### Density of states near the Fermi level, degree of spin polarisation near the Fermi level and maximum atomic spin moment for a set of crystals that contain lanthanum

The table below lists the calculated density of states near the Fermi level, degree of spin polarisation near the Fermi level and maximum atomic spin moment of 10 crystals that contain lanthanum. All values were obtained with WC in FLEUR MaX-R8.1. Before these calculations, all structures were relaxed with PBE.

| crystal | DOS within 0.2 eV of the Fermi level (states/eV per atom) | degree of spin polarisation (%) | max. spin moment of an atom (μB) |
|---|---|---|---|
| La3MnBr3 (Pm-3m) | 1.11 | 4 | 2.76 |
| LaMn2Si2 (I4/mmm) | 0.62 | 11 | 1.89 |
| LaRu3Sn2 (P6/mmm) | 1.15 | 13 | 0.28 |
| LaFe3Sn2 (P6/mmm) | 1.02 | 21 | 2.34 |
| LaCrPO (P4/nmm) | 0.34 | 23 | 1.98 |
| La2AlCo2As (P4mm) | 0.66 | 23 | 0.57 |
| LaV2AgO6 (P4/mmm) | 0.33 | 38 | 0.68 |
| LaFeO3 (cubic perovskite) | 0.49 | 58 | 2.51 |
| LaFeTe3 (cubic perovskite) | 1.43 | 65 | 2.39 |
| Ba2LaIrO6 (Fm-3m) | 0.39 | 75 | 0.98 |

Comparing the density of states near the Fermi level with the maximum atomic spin moment across the table reveals no consistent pattern. Among the entries, 3 contain iron. Their mean maximum atomic spin moment is 2.41 μB, compared with 1.31 μB for the rest.